### Gap between filled and empty levels and defect formation energy of point defects in crystals that contain tantalum

For 16 point defects in crystals that contain tantalum, we calculate the gap between filled and empty levels and defect formation energy with PBE, running the calculations in VASP, and collect the results in the table below.

```
crystal     crystal structure                                                                      defect  gap between filled and empty levels (eV)  defect formation energy (eV)
Ba2TaBiO6                Pmm2                                            O interstitial, cell of 31 atoms                                      0.88                         -0.90
Ta3NbN4                  Cmm2                           Nb-on-Ta antisite (site 1 of 2), cell of 32 atoms                                      0.00                         -0.06
NaLiTaNbO6                 C2                                           Na interstitial, cell of 31 atoms                                      0.00                          0.49
TaAsBr                      –                                         As vacancy, sheet, cell of 35 atoms                                      0.00                          1.21
YTaO4                    P2/c                                            O interstitial, cell of 25 atoms                                      3.86                          1.35
Li2TaNbO6                  R3                                            O interstitial, cell of 41 atoms                                      2.92                          1.76
Ta2O5                    Cmmm  Cu interstitial, +1.5% biaxial strain in the (001) plane, cell of 43 atoms                                      0.00                          2.28
LaScTa2O8                  Cm                                           Cu interstitial, cell of 25 atoms                                      0.00                          3.06
TaNbO5                   Pmm2                                            O interstitial, cell of 29 atoms                                      0.98                          3.25
Ta2Cd2O7                Fd-3m                                   O vacancy (4-fold site), cell of 43 atoms                                      0.93                          3.52
TaAlN2O                    Cc                         N vacancy (next to 1 Al and 2 Ta), cell of 39 atoms                                      0.24                          4.35
Ba2ScTaO6                Amm2                                  O vacancy (next to 1 Ta), cell of 29 atoms                                      0.00                          6.03
Y2TaNbO8                   P2                                   O vacancy (site 2 of 4), cell of 23 atoms                                      0.71                          6.29
LaTaO4                 P2_1/c                                                Ta vacancy, cell of 23 atoms                                      0.88                         13.56
Ba2TaAlO6              P4/mmm                                                Ta vacancy, cell of 39 atoms                                      0.00                         14.32
LuTaO4                   C2/c                                                Ta vacancy, cell of 23 atoms                                      0.05                         16.68
```

The gaps between filled and empty levels scatter without a clear trend when we order the crystals by defect formation energy. The Ta vacancy in LuTaO4 has the highest defect formation energy in the table, 16.68 eV, while the O interstitial in Ba2TaBiO6 has the lowest, -0.90 eV.

These are neutral defects, with energies given for atoms exchanged with the pure elements.